**Table of calculated work function and density of states near the Fermi level: films with (111) faces**

Listed below are the work function and density of states near the Fermi level of 6 films with (111) faces, as calculated with PBEsol in PySCF. Prior to these calculations, the structures were relaxed with PBE.

| crystal | crystal structure | film | work function (eV) | DOS within 0.2 eV of the Fermi level (states/eV per atom) |
|---|---|---|---|---|
| Au(111) | – | 12 Å, Au at the surface | 5.3 | 0.307 |
| PtSn2(111) | fluorite | 7.6 Å | 4.2 | 0.517 |
| Au3Pt2(111) | – | 12 Å, Pt at the surface | 6.0 | 0.607 |
| Ru(111) | fcc | 15.4 Å | 5.2 | 1.272 |
| PdPt3(111) | Cu3Au type | 9.1 Å | 5.7 | 1.994 |
| Pd(111) | fcc | 9.1 Å | 5.3 | 2.343 |

The largest work function in the table is found for Au3Pt2(111) (6.0 eV), and the smallest work function for PtSn2(111) (4.2 eV). No clear relation between density of states near the Fermi level and work function is apparent in this table.